Crystals of the Cu3Au type: elastic constant C12, Young's modulus and Debye temperature

This table contains calculated values of elastic constant C12, Young's modulus and Debye temperature for 10 crystals of the Cu3Au type. All calculations were done in MACE 0.3.16 using MACE-MPA-0.

```
crystal,C12 (GPa),Young's modulus (GPa),elastic Debye temperature (K)
Ni3Sn,132,210,415
Cu3Pd,122,148,344
TaPt3,200,187,246
Ni3Ge,149,219,451
CaSn3,34,47,190
Ni3Si,169,252,528
HfAl3,83,171,422
Al3Ni,85,92,396
Ti3Zn,90,100,348
YIn3,37,80,238
```

The elastic constant C12 ranges from 34 GPa for CaSn3 to 200 GPa for TaPt3. For most crystals in the table, a higher Young's modulus corresponds to a higher elastic constant C12. One exception is Ni3Ge. Its Young's modulus is higher than that of TaPt3 (219 GPa against 187 GPa), but its elastic constant C12, 149 GPa, is lower than that of TaPt3, 200 GPa. HfAl3 and Ti3Zn also deviate from the trend: HfAl3 has the higher Young's modulus (171 GPa against 100 GPa), but its elastic constant C12 is lower (83 GPa against 90 GPa). In the series Ni3Si 169 GPa, Ni3Ge 149 GPa, Ni3Sn 132 GPa, one element is replaced by the next one down its group, and the elastic constant C12 decreases at every step.